Crystals that contain oxygen: Poisson's ratio and elastic constant C12

For 16 crystals that contain oxygen, Poisson's ratio and elastic constant C12 were computed. The method was PET-MAD-S 1.6, and the program was UPET. The table shows the results.

| crystal | Poisson's ratio | C12 (GPa) |
|---|---|---|
| CuO (zinc blende) | 0.4527 | 167.3 |
| NaInW2O8 (I-4) | 0.3963 | 81.5 |
| WPbO4 (I4_1/amd) | 0.3842 | 35.5 |
| CaMoO3 (cubic perovskite) | 0.3572 | 112.6 |
| Ba3PtO4 (I4/mmm) | 0.3551 | 121.5 |
| SrMoGeO6 (P312) | 0.3233 | 124.1 |
| Ba2LaTaO6 (Fm-3m) | 0.3164 | 57.2 |
| HfO2 (fluorite) | 0.3096 | 112.2 |
| Re2MoO9 (P-3m1) | 0.2838 | 127.7 |
| ReO3 (ReO3 type) | 0.2809 | 73.0 |
| OsO3 (ReO3 type) | 0.2710 | 78.4 |
| TiO2 (rutile) | 0.2696 | 174.0 |
| Mg2VBO6 (R3) | 0.2659 | 91.7 |
| Ba2TaInO6 (P4/mmm) | 0.2500 | 91.0 |
| KTaO3 (cubic perovskite) | 0.2336 | 75.4 |
| Li8GeO6 (P6_3cm) | 0.2189 | 47.1 |

No clear link between the Poisson's ratio and the elastic constant C12 appears here. TiO2 has the highest elastic constant C12 in the table, 174.0 GPa. The lowest elastic constant C12 belongs to WPbO4, with 35.5 GPa. For TiO2 and Mg2VBO6, the Poisson's ratio is close: 0.2696 and 0.2659. The elastic constant C12, however, is 174.0 GPa for TiO2 and 91.7 GPa for Mg2VBO6.